## Crystals that contain mercury: mean nearest-neighbour distance and maximum zone-centre phonon frequency without LO shift

This table covers 13 crystals that contain mercury. For each, it gives the mean nearest-neighbour distance and maximum zone-centre phonon frequency without LO shift. We calculated them with PET-OMAD-S in UPET.

```
crystal               mean nearest-neighbour distance (Å)  max. phonon at Γ, no LO shift (cm⁻¹)
Cs2HgSnTe4 (I-42m)                                   3.04                                   185
Hg3Pb3TeSe2S3 (P31m)                                 2.68                                   283
Hg4Te3Se (P-4m2)                                     2.77                                   146
Hg2TeSe (R3m)                                        2.70                                   159
Hg2TeS (P-4m2)                                       2.64                                   208
Zn4GaHgOs2 (R-3m)                                    2.60                                   203
Zn2HgTe2Se (P3m1)                                    2.57                                   214
Ag2HgSnTe3S (Cc)                                     2.60                                   288
HgBiS2 (P3m1)                                        2.58                                   277
Mg2HgO3 (I4/mmm)                                     2.12                                   539
ZnHg6Te6Se (R3m)                                     2.76                                   180
Cd6Hg2Se5S3 (R3m)                                    2.76                                   234
Mg3ZnHg2S6 (P3m1)                                    2.43                                   386
```

The mean nearest-neighbour distance ranges from 2.12 Å for Mg2HgO3 to 3.04 Å for Cs2HgSnTe4. The maximum zone-centre phonon frequency without LO shift and the mean nearest-neighbour distance tend to move in opposite directions. A higher maximum zone-centre phonon frequency without LO shift usually goes with a smaller mean nearest-neighbour distance. An exception is Hg3Pb3TeSe2S3. Its maximum zone-centre phonon frequency without LO shift of 283 cm⁻¹ is higher than the 214 cm⁻¹ of Zn2HgTe2Se. Its mean nearest-neighbour distance of 2.68 Å is larger than the 2.57 Å of Zn2HgTe2Se.